Calculated band gap, volume per atom and density of crystals of space group P4_2/mcm

The table lists the band gap, volume per atom and density of 7 crystals of space group P4_2/mcm, calculated with PBEsol in VASP. The column for mean atomic mass is derived from the formula alone.

```
crystal	band gap (eV)	volume per atom (Å³)	mean atomic mass (u)	density (g/cm³)
P2O3	0.0	10.7	22.0	3.400
KNbF6	5.6	16.9	30.7	3.026
As2O3	0.0	12.5	39.6	5.256
KTaF6	6.4	17.0	41.8	4.088
Sb2O3	0.0	14.6	58.3	6.610
Bi2O3	0.0	16.7	93.2	9.251
ZrWC	0.0	13.1	95.7	12.171
```

As a tendency, the band gap grows with the volume per atom across these crystals. The band gap of KNbF6 is 5.6 eV and that of Bi2O3 is 0.0 eV, although their volume per atom is nearly the same: 16.9 Å³ against 16.7 Å³.